**Density and volume per atom of crystals of space group P-3m1**

The table below lists the density and volume per atom of 13 crystals of space group P-3m1, as calculated with PBE in the unnamed code. Of the quantities listed, only the mean atomic mass is independent of the calculations, since it is fixed by the formula.

| crystal | density (g/cm³) | volume per atom (Å³) | mean atomic mass (u) |
|---|---|---|---|
| SnC4 | 2.9 | 19.07 | 33.4 |
| Ga2Cl3 | 3.0 | 27.30 | 49.2 |
| As3P2 | 4.8 | 19.82 | 57.3 |
| BiSbS4 | 4.7 | 27.30 | 76.5 |
| Mg2S3 | 2.4 | 19.67 | 29.0 |
| GaAs2 | 4.8 | 25.48 | 73.2 |
| ScGa2N3 | 6.1 | 10.33 | 37.7 |
| SnC2 | 3.8 | 20.56 | 47.6 |
| Pb3F2 | 8.7 | 25.20 | 131.9 |
| Si3Bi2TeSe2 | 6.0 | 27.21 | 98.5 |
| Ta2H3 | 13.9 | 8.72 | 73.0 |
| RuSi6 | 3.3 | 19.42 | 38.5 |
| Na2P3 | 2.2 | 20.90 | 27.8 |

Crystals with a higher mean atomic mass tend, on the whole, to have a higher density as well. One departure concerns BiSbS4 and ScGa2N3. With a mean atomic mass of 76.5 u, BiSbS4 exceeds ScGa2N3 (37.7 u), while its density, at 4.7 g/cm³, is lower than that of ScGa2N3, at 6.1 g/cm³.

It may appear surprising that BiSbS4 is less dense than ScGa2N3 while having heavier atoms. The explanation lies in the volume per atom, which is 27.30 Å³ for BiSbS4 and 10.33 Å³ for ScGa2N3. As density is mass over volume per atom, this difference fully accounts for the result. Although the mean atomic mass of GaAs2 (73.2 u) is close to that of Ta2H3 (73.0 u), their density differs markedly: 4.8 g/cm³ against 13.9 g/cm³. The density ranges from 2.2 g/cm³ for Na2P3 to 13.9 g/cm³ for Ta2H3.